The table lists density, minimum optical phonon frequency, mean nearest-neighbour distance and band gap for 9 crystals of space group Imm2 that contain arsenic. We compute every value with r2SCAN, running VASP.

\begin{tabular}{lrrrr}
\hline
crystal & density (g/cm³) & min. optical phonon at Γ (cm⁻¹) & mean nearest-neighbour distance (Å) & band gap (eV) \\
\hline
TaNbAs2 & 10.1 & 132.21 & 2.6168 & 0.00 \\
Al3AsPN & 3.3 & 114.27 & 2.1834 & 0.87 \\
In3AsPN & 5.7 & 50.31 & 2.4079 & 0.00 \\
Al3SbAsP & 3.5 & 78.01 & 2.4698 & 1.40 \\
AlIn2SbAs2 & 5.1 & 48.78 & 2.6060 & 0.40 \\
GaIn2As3 & 5.5 & 55.97 & 2.5203 & 0.22 \\
GaB2As3 & 5.3 & 107.65 & 2.1372 & 0.79 \\
GaIn2SbAs2 & 5.5 & 55.69 & 2.5565 & 0.16 \\
Ga3AsPN & 5.2 & 84.05 & 2.2140 & 0.18 \\
\hline
\end{tabular}

In the series Al3AsPN 0.87 eV, Ga3AsPN 0.18 eV, In3AsPN 0.00 eV, one element moves down its group, and the band gap drops at every step. Density and band gap tend to pull in opposite directions here: a higher density usually comes with a smaller band gap. Al3SbAsP breaks this: its density is 3.5 g/cm³ against 3.3 g/cm³ for Al3AsPN, so it has the higher density, yet its band gap of 1.40 eV is larger than the 0.87 eV of Al3AsPN. Among these crystals, 3 contain aluminium. Their band gap averages 0.89 eV, compared with 0.23 eV for the others.